The minimum direct gap, mean nearest-neighbour distance, effective electron mass and effective hole mass of crystals of space group Cm

The minimum direct gap, mean nearest-neighbour distance, effective electron mass and effective hole mass of 11 crystals of space group Cm are given in the table below. None of these values is measured: each was calculated with LAK in VASP 6.6.1.

```
crystal,minimum direct gap (eV),mean nearest-neighbour distance (Å),electron mass (mₑ),hole mass (mₑ)
ScAl3N4,4.37,1.9120,1.12,2.82
KPH2SO3,5.39,1.4817,0.44,6.24
YAl2GaN4,3.41,1.9465,0.27,1.71
Ga3AlN4,3.11,1.9308,0.23,0.55
AlIn3B2N6,1.12,1.7479,0.22,0.42
ScAlIn2N4,2.00,2.0260,0.22,1.44
AlIn2BN4,1.12,1.8064,0.19,1.30
YAlIn2N4,1.60,2.0478,0.19,1.46
AlGaIn2N4,1.42,1.9909,0.16,0.39
Ga4As3P,1.30,2.4460,0.09,0.19
AlGa3Sb4,0.37,2.7076,0.03,0.08
```

The mean nearest-neighbour distance ranges from 1.4817 Å for KPH2SO3 up to 2.7076 Å for AlGa3Sb4. There is a general tendency for the mean nearest-neighbour distance to be smaller where the effective electron mass is larger. YAl2GaN4 goes against this. Its effective electron mass is larger than that of AlIn2BN4 (0.27 mₑ against 0.19 mₑ), yet its mean nearest-neighbour distance is larger (1.9465 Å against 1.8064 Å).